I calculated the density, band gap and volume per atom of 8 crystals that contain mercury with HSE06+D3(BJ), running the unnamed code, and set out the values in the table below. The column of mean atomic masses stands apart from the others: its values follow from the composition alone.

| crystal | density (g/cm³) | band gap (eV) | volume per atom (Å³) | mean atomic mass (u) |
|---|---|---|---|---|
| HgSe (P3_221) | 9.3 | 1.2 | 24.90 | 140 |
| HgH4C3I2N (P-1) | 4.5 | 3.2 | 17.23 | 46 |
| HgO (P3_221) | 11.0 | 2.7 | 16.32 | 108 |
| CdHg3O4 (Pm) | 10.6 | 1.5 | 15.20 | 97 |
| HgH4C3Br2N (P-1) | 4.1 | 3.8 | 15.20 | 38 |
| HgH4C3NCl2 (P-1) | 3.5 | 4.1 | 13.89 | 30 |
| HgH6C2 (P2_1/c) | 3.9 | 5.4 | 10.94 | 26 |
| HgH4C3NF2 (P-1) | 4.4 | 4.0 | 9.99 | 27 |

Looking down the table, I see that the crystals with a larger volume per atom mostly show a higher mean atomic mass too. I note an exception in HgH4C3I2N and HgO. Although HgH4C3I2N has a larger volume per atom (17.23 Å³) than HgO (16.32 Å³), its mean atomic mass of 46 u is lower than the 108 u found for HgO.

These results do not tell us which of the crystals can be made in practice. Several of them exist only as calculated structures.